The following table gives the band gap, ionisation energy and electron affinity of 13 films that contain gallium. Every value in it was calculated with PBE in VASP. I should add that the structures themselves were relaxed earlier with PBEsol, not with the method used for these values.

| crystal | crystal structure | film | band gap (eV) | ionisation energy (eV) | electron affinity (eV) |
|---|---|---|---|---|---|
| NbGaO4(010) | Cmmm | 6.7 Å | 2.929 | 7.226 | 4.30 |
| GaAlN2(010) | Pmc2_1 | 16.3 Å | 2.351 | 5.814 | 3.46 |
| Al2GaP3(11-20) | P3m1 | 3.9 Å | 2.090 | 5.866 | 3.78 |
| GaInO3(100) | C2/m | 19.1 Å | 1.818 | 6.632 | 4.81 |
| Al2GaAs3(100) | Imm2 | 4.0 Å | 1.771 | 5.472 | 3.70 |
| ScGaN2(11-20) | R3m | 8.3 Å | 1.567 | 4.217 | 2.65 |
| GaN(110) | zinc blende | 8.0 Å | 1.546 | 5.736 | 4.19 |
| Ga3AlAs4(11-20) | P3m1 | 10.0 Å | 1.264 | 5.163 | 3.90 |
| GaP(110) | zinc blende | 17.3 Å | 1.055 | 5.283 | 4.23 |
| GaInAs2(11-20) | R3m | 10.4 Å | 0.788 | 4.870 | 4.08 |
| GaIn2Sb2As(100) | Imm2 | 8.8 Å | 0.779 | 4.575 | 3.80 |
| Al2Ga2InSb5(11-20) | R3m | 8.8 Å | 0.661 | 4.649 | 3.99 |
| GaInSb2(11-20) | R3m | 11.2 Å | 0.520 | 4.492 | 3.97 |

The band gap ranges from 0.520 eV for GaInSb2(11-20) up to 2.929 eV for NbGaO4(010). If I compare two crystals from the table, the one with the higher ionisation energy more often than not has the larger band gap. Compare GaInAs2(11-20) and ScGaN2(11-20). The ionisation energy is 4.870 eV for GaInAs2(11-20) and 4.217 eV for ScGaN2(11-20), the band gap 0.788 eV and 1.567 eV. Here the crystal with the higher ionisation energy has the smaller band gap, contrary to the trend.